Calculated volume per atom and maximum atomic spin moment of crystals that contain nickel

The table below lists the volume per atom and maximum atomic spin moment of 9 crystals that contain nickel, all calculated with PBEsol in GPAW 26.7.0.

```
crystal	structure	volume per atom (Å³)	max. spin moment of an atom (μB)
CoNiMo2Si2	R-3m	14.2	1.00
MnInNiPd	F-43m	14.6	3.59
NiAg	WC type	13.6	0.31
Fe4CoNi	Pm	11.1	2.52
NiO	R-3m	8.8	1.32
CrNiP	P-62m	11.3	0.81
Co2NiCu2	Immm	10.8	1.58
Co3NiCu3Hg	P-6m2	12.0	1.55
Al4CoNi2Ag	Pmmm	12.7	0.42
```

At one end of the range of maximum atomic spin moments stands MnInNiPd, with 3.59 μB. At the other end is NiAg, with 0.31 μB. In this table there is no clear relation between the volume per atom and the maximum atomic spin moment. Compare Fe4CoNi and CrNiP. Their volumes per atom are nearly equal (11.1 Å³ and 11.3 Å³), whereas the maximum atomic spin moment is 2.52 μB for the one and 0.81 μB for the other.